Table of defect formation energy and density of states near the Fermi level, point defects in crystals that contain osmium

For 6 point defects in crystals that contain osmium, defect formation energy and density of states near the Fermi level were computed. The method was r2SCAN, and the program was GPAW. The table shows the results.

| crystal | crystal structure | defect | defect formation energy (eV) | DOS within 0.4 eV of the Fermi level (states/eV per atom) |
|---|---|---|---|---|
| OsMo3 | Pm-3n | Os vacancy, cell of 31 atoms | 3.369 | 0.9 |
| TiOsP | P-62m | He interstitial, cell of 28 atoms | 3.226 | 0.4 |
| LaOs4As12 | Im-3 | As-on-Os antisite, cell of 34 atoms | 2.299 | 0.2 |
| OsB2 | Pmmn | B vacancy, cell of 23 atoms | 1.056 | 0.2 |
| OsO2 | rutile | B interstitial, cell of 25 atoms | 0.920 | 0.4 |
| Cd3Os4Si3 | C2/m | Cd-on-Os antisite (next to 5 Cd, 4 Os and 4 Si), cell of 30 atoms | -0.154 | 0.5 |

The density of states near the Fermi level varies without clear relation to the defect formation energy. The defect formation energy is highest for the Os vacancy in OsMo3 (3.369 eV) and lowest for the Cd-on-Os antisite in Cd3Os4Si3 (-0.154 eV).

Conditions: neutral defects, with atoms exchanged with the pure elements.